## Table of point defects in crystals that contain calcium with computed maximum atomic spin moment and density of states near the Fermi level

We computed maximum atomic spin moment and density of states near the Fermi level with LDA in SIESTA for 6 point defects in crystals that contain calcium, and the table gives the results. The crystal structures had been relaxed beforehand, using PBEsol.

```
crystal   crystal structure                                      defect  max. spin moment of an atom (μB)  DOS within 0.4 eV of the Fermi level (states/eV per atom)
CaNi4O8                R-3m                  Co-doped, cell of 26 atoms                               1.1                                                       0.61
CaCo2As2             I4/mmm                As vacancy, cell of 24 atoms                               0.4                                                       0.82
CaMg14Mn               Amm2  Mg vacancy (site 6 of 7), cell of 31 atoms                               3.8                                                       0.53
CaFeSO               P6_3mc                Fe vacancy, cell of 31 atoms                               3.5                                                       0.62
CaMnSi               P4/nmm                                    12.5% Al                               1.9                                                       0.81
CaIrO3                 Cmcm            B interstitial, cell of 31 atoms                               0.0                                                       0.41
```

For these crystals, the maximum atomic spin moment does not follow the density of states near the Fermi level in any consistent way. The density of states near the Fermi level hardly separates Co-doped CaNi4O8 (0.61 states/eV per atom) from the Fe vacancy in CaFeSO (0.62 states/eV per atom), while the maximum atomic spin moment does: 1.1 μB for Co-doped CaNi4O8, 3.5 μB for the Fe vacancy in CaFeSO. Looking at the maximum atomic spin moment, the Mg vacancy in CaMg14Mn sits at the top with 3.8 μB, while the B interstitial in CaIrO3 is at the bottom with 0.0 μB.